Computed values for crystals that contain indium: volume per atom, minimum direct gap and formation energy

The table lists the volume per atom, minimum direct gap and formation energy of 10 crystals that contain indium. The values were calculated with rev-vdW-DF2 in VASP 6.6.1.

| crystal | structure | volume per atom (Å³) | minimum direct gap (eV) | formation energy (eV/atom) |
|---|---|---|---|---|
| Ga3InSe3S | P3m1 | 25.243 | 0.464 | −0.5558 |
| GaInTeSe | R3m | 30.256 | 0.198 | −0.3996 |
| In5BiSe9 | Cm | 26.434 | 0.925 | −0.4707 |
| InGe2SbSe5 | P3m1 | 24.581 | 0.519 | −0.3253 |
| In2Te5 | Cmc2_1 | 34.744 | 0.820 | −0.1942 |
| In2BrCl | Amm2 | 30.782 | 1.399 | −0.9168 |
| AlGa4InN6 | P3m1 | 12.071 | 0.863 | −0.6164 |
| InAlN2 | P3m1 | 12.257 | 0.605 | −0.4928 |
| GaInO2 | Pna2_1 | 16.094 | 1.442 | −1.4781 |
| Al2InTlBr8 | P-1 | 29.658 | 2.239 | −1.1787 |

Most crystals with a larger minimum direct gap show a lower formation energy. In2Te5 and Ga3InSe3S are an exception. In2Te5 has the larger minimum direct gap (0.820 eV against 0.464 eV). Yet its formation energy is higher, at −0.1942 eV/atom against −0.5558 eV/atom.

In2Te5 has the highest formation energy in the table (−0.1942 eV/atom). The lowest belongs to GaInO2 (−1.4781 eV/atom). The mean formation energy is −0.4378 eV/atom for the 4 crystals that contain selenium. It is −0.8128 eV/atom for the rest.